Calculations with SevenNet-0, carried out in SevenNet, provide the density, Debye temperature and bulk modulus of the 11 crystals that contain strontium listed in the table below.

| crystal | structure | density (g/cm³) | elastic Debye temperature (K) | bulk modulus (GPa) |
|---|---|---|---|---|
| SrCaBi | I4/mmm | 5.028 | 138.0 | 24 |
| SrLaBi | Imm2 | 6.495 | 133.1 | 34 |
| Sr2ClF3 | R3m | 3.592 | 284.8 | 42 |
| Sr2Ca4GeSnO2 | Cmmm | 3.906 | 309.9 | 50 |
| SrPb2F6 | P-3m1 | 6.470 | 257.7 | 61 |
| Sr3PbF8 | Pm-3m | 5.049 | 306.7 | 63 |
| Sr2Pd4BiAsP2 | Amm2 | 7.458 | 178.6 | 78 |
| Sr3MgO4 | P4/mmm | 4.551 | 448.1 | 85 |
| Ba3SrIn4O10 | P1 | 5.950 | 328.1 | 93 |
| Sr4HfNb3O12 | P-1 | 6.087 | 431.5 | 158 |
| SrCaHf2O6 | P4/mmm | 6.879 | 497.5 | 167 |

The Debye temperature and the bulk modulus tend to increase together: crystals with a higher Debye temperature mostly show a higher bulk modulus. The tendency does not hold for Sr2Ca4GeSnO2 and Sr2Pd4BiAsP2. The Debye temperature is 309.9 K for Sr2Ca4GeSnO2 and 178.6 K for Sr2Pd4BiAsP2, but the bulk modulus of Sr2Ca4GeSnO2, 50 GPa, is lower than the 78 GPa of Sr2Pd4BiAsP2. Of the crystals in the table, SrCaHf2O6 has the highest Debye temperature (497.5 K) and SrLaBi the lowest (133.1 K). A mean Debye temperature of 149.9 K is found for the 3 crystals that contain bismuth, compared with 358.0 K for the rest of the table.

The present calculations say nothing about whether each crystal can be synthesised, and certain of them exist only on paper.